The following table gives calculated volume per atom and density for 16 crystals of space group I4/mmm. The calculations used PET-OMat-S and were carried out with UPET. Mean atomic masses are included for reference. They follow from the formula of each crystal.

```
crystal         mean atomic mass (u)  volume per atom (Å³)  density (g/cm³)
CrN                            33.00                  8.79             6.23
NbNi3                          67.25                 12.39             9.01
CuRh2                          89.79                 13.46            11.08
VW4Si10                        71.14                 13.53             8.73
Co2NiRuSi8                     41.86                 13.62             5.11
Ni8Cu2Ag2SnSb3                 81.02                 14.12             9.53
Zr4CN2                         57.85                 14.22             6.76
DyNi2Si2                       67.21                 14.91             7.49
BaCu2S2                        65.71                 19.37             5.63
Ge3SeS2                        60.16                 21.05             4.75
Ag2Se                          98.24                 22.31             7.31
BaAu2S2                       119.08                 22.95             8.62
BaAg2S2                        83.44                 23.17             5.98
In2AgS4                        66.54                 23.58             4.69
Li2P2C                         17.57                 24.17             1.21
Ca2Bi                          96.38                 33.77             4.74
```

As a tendency, the volume per atom is smaller for crystals whose density is higher. One case that departs from this is BaAu2S2, whose density of 8.62 g/cm³ exceeds the 5.11 g/cm³ of Co2NiRuSi8, while its volume per atom of 22.95 Å³ is larger than the 13.62 Å³ of Co2NiRuSi8. Density is the mean atomic mass divided by the volume per atom. For BaAu2S2 the first is 119.08 u and for Co2NiRuSi8 it is 41.86 u, and this heavier average mass makes BaAu2S2 denser than Co2NiRuSi8 despite its larger volume per atom. Another exception is found for Ni8Cu2Ag2SnSb3 and CrN. Of the two, Ni8Cu2Ag2SnSb3 has the higher density, at 9.53 g/cm³ against 6.23 g/cm³, while its volume per atom (14.12 Å³) is larger than that of CrN (8.79 Å³). The mean atomic mass of Ni8Cu2Ag2SnSb3 is 81.02 u, compared with 33.00 u for CrN. This difference outweighs the larger volume per atom of Ni8Cu2Ag2SnSb3, which is why Ni8Cu2Ag2SnSb3 is the denser crystal. Values of the volume per atom lie between 8.79 Å³, for CrN, and 33.77 Å³, for Ca2Bi. For BaCu2S2 19.37 Å³, BaAg2S2 23.17 Å³, BaAu2S2 22.95 Å³, where one element descends its group, the volume per atom follows no single direction. In2AgS4 and Ca2Bi differ little in the density, at 4.69 g/cm³ and 4.74 g/cm³, but their volume per atom, 23.58 Å³ and 33.77 Å³, is distinctly different.